Computed electron affinity, surface energy and band gap of films with (100) faces

This table holds calculated electron affinity, surface energy and band gap for 9 films with (100) faces. The calculations used PBE and were run in VASP.

```
crystal	crystal structure	film	electron affinity (eV)	surface energy (J/m²)	band gap (eV)
HfTiO4(100)	C2/m	12.2 Å	3.48	1.5	2.23
HfO2(100)	P4_2/nmc	19.7 Å	1.96	1.1	3.79
YSc2InN4(100)	I-4m2	7.0 Å	2.96	0.9	0.76
TiWO5(100)	Pmn2_1	3.8 Å	4.28	0.4	2.67
Mn2HgS3(100)	Imm2	4.1 Å	4.40	0.3	0.21
Ga2BAs3(100)	Imm2	3.8 Å	3.81	0.4	1.37
Sc4InN5(100)	I4/m	7.2 Å	2.27	1.4	1.62
NaBiS2(100)	Fdd2	6.1 Å	3.97	0.6	0.88
ZrHfO4(100)	P2_1	10.2 Å	3.73	1.5	3.52
```

- Where the surface energy is higher, the electron affinity is mostly smaller.
- HfTiO4(100) does not follow this: its surface energy is higher than that of HfO2(100) (1.5 J/m² against 1.1 J/m²), yet its electron affinity is larger (3.48 eV against 1.96 eV).
- Comparing ZrHfO4(100) with YSc2InN4(100) gives another exception, since for ZrHfO4(100) a higher surface energy (1.5 J/m² against 0.9 J/m²) comes together with an electron affinity that is larger (3.73 eV against 2.96 eV).
- The electron affinity is largest for Mn2HgS3(100) (4.40 eV) and smallest for HfO2(100) (1.96 eV).